## Crystals that contain silicon: longitudinal speed of sound, formation energy, Young's modulus and Debye temperature

The table lists the longitudinal speed of sound, formation energy, Young's modulus and Debye temperature of 10 crystals that contain silicon, all calculated with PET-OMAD-S in UPET 0.3.1.

```
crystal	longitudinal speed of sound (km/s)	formation energy (eV/atom)	Young's modulus (GPa)	elastic Debye temperature (K)
Ta2Nb2Si3Ge (Pm)	5.266	-0.3674	166.5	346
Zr3WSi2 (Fmm2)	5.646	-0.6584	215.8	414
Ti3WSi2Ge2 (Pmm2)	5.683	-0.4185	173.9	407
Cu2HgSiSe4 (I-42m)	3.923	-0.2797	61.7	227
MoSi2 (P6_222)	7.716	-0.5763	327.6	638
TiSi5N8 (F-43m)	10.834	-1.1449	387.4	986
HfTiSi4 (Amm2)	6.419	-0.6624	228.5	518
NbW2Si4Ge2 (C2/m)	6.333	-0.3618	337.3	527
HfTa2SiC4 (P3m1)	5.368	-0.0343	168.6	360
SiSn8C (Imm2)	3.624	0.3568	45.2	187
```

The longitudinal speed of sound and the formation energy tend to move in opposite directions. Where the longitudinal speed of sound is higher, the formation energy is mostly lower. An exception appears between NbW2Si4Ge2 (longitudinal speed of sound 6.333 km/s, formation energy -0.3618 eV/atom) and Zr3WSi2 (longitudinal speed of sound 5.646 km/s, formation energy -0.6584 eV/atom). The longitudinal speed of sound is higher for NbW2Si4Ge2, but its formation energy is higher.

Among the 3 crystals that contain titanium, the formation energy averages -0.7419 eV/atom. Outside this group the average is -0.2744 eV/atom. At the top of the formation energy range stands SiSn8C with 0.3568 eV/atom. At the bottom stands TiSi5N8 with -1.1449 eV/atom.